This table lists 9 crystals of two elements with their elastic constant C33 and density. All values were calculated with PBEsol in Quantum ESPRESSO.

```
crystal  structure  C33 (GPa)  density (g/cm³)
BeH2        rutile      256.7             1.10
Mg4Sc         I4/m       75.2             2.09
SiGe         P-6m2      189.8             3.94
SiSe2       P3_221       96.8             4.17
Ti2Fe       I4/mcm      269.0             5.81
ZnTe        P6_422       96.1             6.39
NbS        WC type      398.3             6.85
OsO2        rutile      685.5            11.66
HfAu2       I4/mmm      312.9            17.72
```

Crystals with a higher density mostly have a higher elastic constant C33 as well, though the rule does not hold for every pair. One exception is ZnTe: its density is higher than that of BeH2 (6.39 g/cm³ against 1.10 g/cm³), yet its elastic constant C33 is lower, at 96.1 GPa against 256.7 GPa. The highest elastic constant C33 in the table belongs to OsO2, at 685.5 GPa, and the lowest to Mg4Sc, at 75.2 GPa.